For 9 crystals that contain gallium, the density, effective hole mass and formation energy were calculated with r2SCAN using the unnamed code. The results are given in the table below.

```
crystal         structure  density (g/cm³)  hole mass (mₑ)  formation energy (eV/atom)
Ga2InAsP2              Cc            4.762           0.191                       -0.44
GdGaO3                R3c            8.157           1.852                       -2.90
LuGaO3                R3c            8.713           4.302                       -2.92
Ga6PN5               P31m            5.700           0.435                       -0.51
Al2GaCd3Sb3Te3         Cm            5.236           0.164                       -0.39
AlGa5P6                Cm            3.826           0.248                       -0.56
TaNb3Ga4O16         I-42m            5.674           1.284                       -2.52
GaIn6P7               R3m            4.632           0.182                       -0.38
Ga5InAs3P3           P31m            4.842           0.193                       -0.44
```

The largest effective hole mass in the set belonged to LuGaO3, at 4.302 mₑ, while Al2GaCd3Sb3Te3 had the smallest effective hole mass, at 0.164 mₑ. The formation energy tended to be lower where the effective hole mass was larger, with some exceptions. For Ga6PN5 and AlGa5P6, the relation was reversed: Ga6PN5 had the larger effective hole mass (0.435 mₑ, compared with 0.248 mₑ), yet its formation energy (-0.51 eV/atom) was higher than that of AlGa5P6 (-0.56 eV/atom). Averaged over the 3 crystals that contain oxygen, the effective hole mass was 2.479 mₑ, whereas the average over the rest was 0.235 mₑ.